Crystals that contain ruthenium: mean nearest-neighbour distances from calculation

Using SIESTA, the mean nearest-neighbour distances of the 12 crystals that contain ruthenium collected in this table were computed with vdW-DF. As for the mean atomic mass, it is fixed by the formula and does not depend on the calculations.

| crystal | structure | mean atomic mass (u) | mean nearest-neighbour distance (Å) |
|---|---|---|---|
| RuB2 | Pmmn | 40.90 | 1.957 |
| Sr2TiRuO6 | I4/m | 42.02 | 2.131 |
| Sr2ZrRuO6 | I4/m | 46.35 | 2.166 |
| Sr2NbRuO6 | I4/m | 46.52 | 2.152 |
| RuWO5 | Amm2 | 52.13 | 1.910 |
| Sr2HfRuO6 | I4/m | 55.08 | 2.165 |
| Ir3RuO8 | Immm | 67.14 | 1.991 |
| TiNbAl2Ru4 | P4/mmm | 74.88 | 2.686 |
| Ti2Cu3RuW2 | I4mm | 94.39 | 2.622 |
| IrRu | R-3m | 146.64 | 2.744 |
| IrRu | P-3m1 | 146.64 | 2.686 |
| TaRuW2 | F-43m | 162.43 | 2.778 |

Moving to entries with a larger mean nearest-neighbour distance, one usually finds that the mean atomic mass is higher as well. An exception is Sr2ZrRuO6: its mean nearest-neighbour distance (2.166 Å) is larger than that of Ir3RuO8 (1.991 Å), yet its mean atomic mass, 46.35 u, is lower than that of Ir3RuO8 (67.14 u).